# Point defects in crystals that contain aluminium: calculated distance to the site's neighbours and substitution energy

What follows is a table of 10 point defects in crystals that contain aluminium with their distance to the site's neighbours and substitution energy. None of the values is measured. All were calculated at the PBEsol level using VASP.

```
crystal      crystal structure                                                             defect  mean distance to neighbours (Å)  substitution energy (eV)
AlN                  rock salt                                         Mg-doped, cell of 54 atoms                           2.0967                     2.164
Sc3AlN4                 I4/mmm                                         Si-doped, cell of 32 atoms                           2.1232                     1.514
Al5GaSb2As4                 Cm                                         Ge-doped, cell of 24 atoms                           2.5582                     1.421
GaAlAs2                    R3m                                         Si-doped, cell of 28 atoms                           2.3997                     1.378
AlB2                    P6/mmm                                         Zn-doped, cell of 54 atoms                           2.3984                     0.903
AlGa3Sb2As2              P-4m2                                         Zn-doped, cell of 32 atoms                           2.5796                     0.346
TiAl                   WC type                                         Sc-doped, cell of 36 atoms                           2.9200                     0.290
Zr4Al2CS                 P-3m1                                          P-doped, cell of 32 atoms                           2.4637                    -0.421
Sc3Ta3Al2N2               Amm2                                         Ga-doped, cell of 30 atoms                           2.9415                    -0.602
AlRu                    P4/mmm  Ir-doped, +3% biaxial strain in the (001) plane, cell of 32 atoms                           2.7847                    -0.852
```

On the whole, crystals with a larger distance to the site's neighbours have a lower substitution energy, though there are exceptions. One exception is Ge-doped Al5GaSb2As4 compared with Zn-doped AlB2. Although the distance to the site's neighbours of Ge-doped Al5GaSb2As4 is larger, at 2.5582 Å against 2.3984 Å, its substitution energy of 1.421 eV is higher than the 0.903 eV of Zn-doped AlB2. Of all the crystals listed, Mg-doped AlN has the highest substitution energy (2.164 eV) and Ir-doped AlRu the lowest (-0.852 eV). We treat the defects as neutral, with energies for atoms exchanged with the pure elements.